This table contains calculated values of minimum direct gap and formation energy for 9 crystals that contain silicon. The calculations used PBE and were carried out in VASP. Mean atomic masses are obtained from the formulas, not from the calculations.

| crystal | structure | minimum direct gap (eV) | formation energy (eV/atom) | mean atomic mass (u) |
|---|---|---|---|---|
| Ba2ZrSi2O8 | P4bm | 4.56 | −3.09 | 42.3 |
| Si3C2O10 | C2 | 5.97 | −2.01 | 17.9 |
| AlCuSi2N4 | I-4 | 2.67 | −0.91 | 25.3 |
| Ti2PdPtSiGe | Pmm2 | 0.83 | −0.77 | 83.0 |
| Au2SiS3 | Cc | 1.51 | −0.33 | 86.4 |
| SiGe3Sn2N8 | C2 | 1.17 | −0.02 | 42.5 |
| Si11Sn | Pmm2 | 0.32 | 0.05 | 35.6 |
| Si6Ge5Sn | Cm | 0.23 | 0.05 | 54.2 |
| Si5Ge6Sn | C2 | 0.62 | 0.05 | 57.9 |

A larger minimum direct gap is mostly accompanied by a lower formation energy. The tendency does not hold for Si3C2O10 compared with Ba2ZrSi2O8. Although the minimum direct gap of Si3C2O10 is larger (5.97 eV against 4.56 eV), its formation energy, −2.01 eV/atom, is higher than the −3.09 eV/atom of Ba2ZrSi2O8. Of the crystals in the table, 4 contain tin. Their mean formation energy is 0.03 eV/atom, compared with −1.42 eV/atom for the others.